The 10 crystals of space group P4mm in the following table were each treated with LDA in GPAW, and the table shows the calculated degree of spin polarisation near the Fermi level and maximum atomic spin moment. The geometries come from an earlier relaxation with PBEsol.

```
crystal      degree of spin polarisation (%)  max. spin moment of an atom (μB)
MnCdCoSi                                   4                             2.265
ZnCo3PdPt3                                62                             1.816
MnFeCo3Pt3                                 9                             2.775
Cr2Cu2AsP                                  1                             2.176
Fe2Co3Au3                                 58                             2.756
ZnCo3Au3Pd                                73                             1.763
MnCdFePb                                  59                             3.279
MnFeCo3Ni3                                13                             2.542
MnFeNiPt                                  56                             3.228
Ti2Ta2Co5Ni                                3                             0.213
```

At the top of the range for maximum atomic spin moment is MnCdFePb, with 3.279 μB. At the bottom is Ti2Ta2Co5Ni, with 0.213 μB. For this set of crystals, the degree of spin polarisation near the Fermi level neither rises nor falls consistently with the maximum atomic spin moment. Averaged over the 5 crystals that contain iron, the maximum atomic spin moment is 2.916 μB. The remaining crystals average 1.647 μB. Compare MnFeCo3Pt3 and Fe2Co3Au3. Their maximum atomic spin moments are close, 2.775 μB and 2.756 μB, yet their degrees of spin polarisation near the Fermi level are not: 9 % for MnFeCo3Pt3 against 58 % for Fe2Co3Au3.